For each of 12 point defects in crystals that contain arsenic, the table gives the change in volume per atom and distance to the site's neighbours as calculated with r2SCAN in the unnamed code.

```
crystal      crystal structure                      defect  change in volume (%)  mean distance to neighbours (Å)
Mg2BiAsO6                 Cmcm   S-doped, cell of 40 atoms                   3.4                           2.4828
ZnCdSn2As4                 I-4  In-doped, cell of 40 atoms                   2.0                           2.6547
CdAs2                   I4_122  In-doped, cell of 24 atoms                   1.6                           2.8247
MgGeAs2                  I-42d  Se-doped, cell of 32 atoms                   1.6                           2.6324
Ag3AsS4                 Pmn2_1                    12.5% Bi                   1.2                           2.4936
AlGa2As2N                   Pm  Cd-doped, cell of 24 atoms                   1.2                           2.4974
Al2GaAs2P                   Cm  Se-doped, cell of 36 atoms                   0.5                           2.5392
In5As3P2                  Imm2  Hg-doped, cell of 30 atoms                  -0.2                           2.6110
CuGe2As3                    Cc  Al-doped, cell of 36 atoms                  -0.4                           2.4546
LaOs4As12                 Im-3   P-doped, cell of 34 atoms                  -0.7                           2.4523
Al2Ga2AsPN2                 P2   C-doped, cell of 32 atoms                  -3.3                           1.9746
Al3BAs4                   P3m1   C-doped, cell of 32 atoms                  -4.6                           1.9879
```

Where the change in volume per atom is larger, the distance to the site's neighbours is mostly larger too. Compare S-doped Mg2BiAsO6 with Hg-doped In5As3P2: the change in volume per atom is 3.4 % against -0.2 %, so larger for S-doped Mg2BiAsO6, while the distance to the site's neighbours of S-doped Mg2BiAsO6 is smaller, 2.4828 Å against 2.6110 Å.

Of all the entries, In-doped CdAs2 has the largest distance to the site's neighbours, at 2.8247 Å. The smallest distance to the site's neighbours, 1.9746 Å, is found for C-doped Al2Ga2AsPN2. The 4 crystals that contain aluminium have a mean distance to the site's neighbours of 2.2498 Å, against 2.5758 Å for the others.